Crystals of four elements: elastic constant C33 and elastic constant C44

We calculated the elastic constant C33 and elastic constant C44 of 9 crystals of four elements. The method was SevenNet-0, and the program was SevenNet. The mean atomic mass is not a calculated result. It follows directly from the chemical formula.

| crystal | structure | C33 (GPa) | C44 (GPa) | mean atomic mass (u) |
|---|---|---|---|---|
| MgZn2CdO4 | P-42m | 135.3 | 53.4 | 41.4 |
| Ti2Mo2SiC3 | P6_3/mmc | 325.2 | 81.1 | 44.0 |
| Ti3V3Si2Ge | P-6 | 174.8 | 63.5 | 47.2 |
| CrInCN | P4/mmm | 406.8 | 82.9 | 48.2 |
| YAgSO | R3m | 71.2 | 13.7 | 61.2 |
| CaOsSeO2 | P4/mmm | 123.8 | 1.4 | 68.3 |
| ZnCd2HgS4 | P3m1 | 90.6 | 13.8 | 77.4 |
| Al4NiRhIr2 | P4mm | 214.5 | 55.2 | 81.7 |
| Ti2Ta2NbIr5 | P4/mmm | 344.9 | 50.3 | 151.2 |

There is a tendency for elastic constant C33 and elastic constant C44 to move in the same direction. Crystals with a higher elastic constant C33 mostly show a higher elastic constant C44. Ti2Ta2NbIr5 and Ti3V3Si2Ge run against this trend. Ti2Ta2NbIr5 has the higher elastic constant C33 (344.9 GPa against 174.8 GPa). Yet its elastic constant C44 is lower, at 50.3 GPa against 63.5 GPa. Of all crystals listed, CrInCN has the highest elastic constant C44 (82.9 GPa). CaOsSeO2 has the lowest elastic constant C44 (1.4 GPa).